Crystals that contain vanadium: volume per atom and maximum atomic spin moment

For 11 crystals that contain vanadium we list here the volume per atom and maximum atomic spin moment, which were obtained from calculations with PBE+U, carried out in VASP. Unlike the other columns, the mean atomic mass requires no calculation of this kind, since it is fixed by the formula alone.

```
crystal     structure  mean atomic mass (u)  volume per atom (Å³)  max. spin moment of an atom (μB)
Cs2V3CuF12       C2/m                    39                 17.03                              2.04
KYV2O7         P4/mmm                    31                 13.15                              0.00
BaV2Fe2O9      Cmc2_1                    35                 15.12                              4.19
V4Fe2O9F3          P1                    29                 11.09                              4.30
Rb2VF5           Cmcm                    40                 19.35                              1.89
V2Ru2O7         Fd-3m                    38                 10.55                              2.02
Rb3Ti7VO17         Cm                    33                 13.57                              1.85
Li6TiV2F18         C2                    20                 11.37                              0.98
LiHfVO4          Imma                    43                 11.94                              1.87
Li2VAgO4       Pmn2_1                    30                 12.46                              0.00
VMnCr2O8         C2/m                    28                 12.29                              2.89
```

Rb3Ti7VO17, with a maximum atomic spin moment of 1.85 μB, and LiHfVO4, with 1.87 μB, are hardly to be told apart by this measure, but their mean atomic masses, 33 u and 43 u, are clearly different. No clear connection between the maximum atomic spin moment and the mean atomic mass can be made out in this table. Among the 3 crystals that contain lithium, the maximum atomic spin moment is 0.95 μB on average, while the remaining crystals give a mean of 2.40 μB.